A table of point defects in crystals that contain zinc with their outward shift of the neighbours and maximum shift of a host atom

The table below listed the outward shift of the neighbours and maximum shift of a host atom of 18 point defects in crystals that contain zinc, all calculated with PET-OMat-S in UPET.

```
crystal     crystal structure                                                                              defect  mean outward shift of neighbours (Å)  max. shift of a host atom (Å)
ZnGeN2                    R3m                                                        Ge vacancy, cell of 27 atoms                                 0.321                          0.460
ScZnAlO4                  R3m                                                        Al vacancy, cell of 27 atoms                                 0.274                          0.859
InGaZnO4                  R3m                                                        Zn vacancy, cell of 27 atoms                                 0.182                          0.207
MgZn5O6                    Cm                                          Zn vacancy (site 4 of 5), cell of 23 atoms                                 0.174                          0.192
ZnAlInO4                  R3m                                                        Zn vacancy, cell of 48 atoms                                 0.158                          0.185
ZnGeO3                    R3c                                                        Zn vacancy, cell of 39 atoms                                 0.067                          0.129
ZnSnAsP                  P3m1                                                 Sn-on-As antisite, cell of 36 atoms                                 0.059                          0.162
ZnNi                   P4/mmm                                                 Zn-on-Ni antisite, cell of 32 atoms                                 0.026                          0.060
MgZn3O4                   R3m                                                 Zn-on-Mg antisite, cell of 32 atoms                                 0.019                          0.020
Zn2Pt            antifluorite                                                        Pt vacancy, cell of 23 atoms                                 0.006                          0.007
ZnHgSe2                   R3m                                                        Zn vacancy, cell of 27 atoms                                −0.058                          0.266
LaZn3Si2               P6/mmm                                                        Si vacancy, cell of 35 atoms                                −0.059                          0.131
Zn3Se2S                  P3m1                                    S-on-Se antisite (site 1 of 2), cell of 24 atoms                                −0.080                          0.108
Zn2TeSe                  P3m1                                          Te vacancy (site 2 of 2), cell of 31 atoms                                −0.089                          1.194
ZnSnBi2                   R3m                         Sn-on-Bi antisite (next to 1 Sn and 3 Zn), cell of 28 atoms                                −0.093                          0.136
K4ZnP2                   R-3m  K vacancy (10-fold site), +1% biaxial strain in the (0001) plane, cell of 27 atoms                                −0.112                          0.353
Zn4SeS3                  Amm2                                                        Se vacancy, cell of 47 atoms                                −0.226                          0.707
Zn3CdSe2S2               P3m1                                Se vacancy (next to 3 Cd and 1 Zn), cell of 31 atoms                                −0.256                          0.549
```

The largest maximum shift of a host atom in the table belonged to the Te vacancy in Zn2TeSe, at 1.194 Å, while the Pt vacancy in Zn2Pt had the smallest maximum shift of a host atom, at 0.007 Å. We found no clear connection between maximum shift of a host atom and outward shift of the neighbours among these crystals. Taking only the 5 crystals that contain selenium, we obtained a mean maximum shift of a host atom of 0.565 Å, compared with 0.223 Å for all others.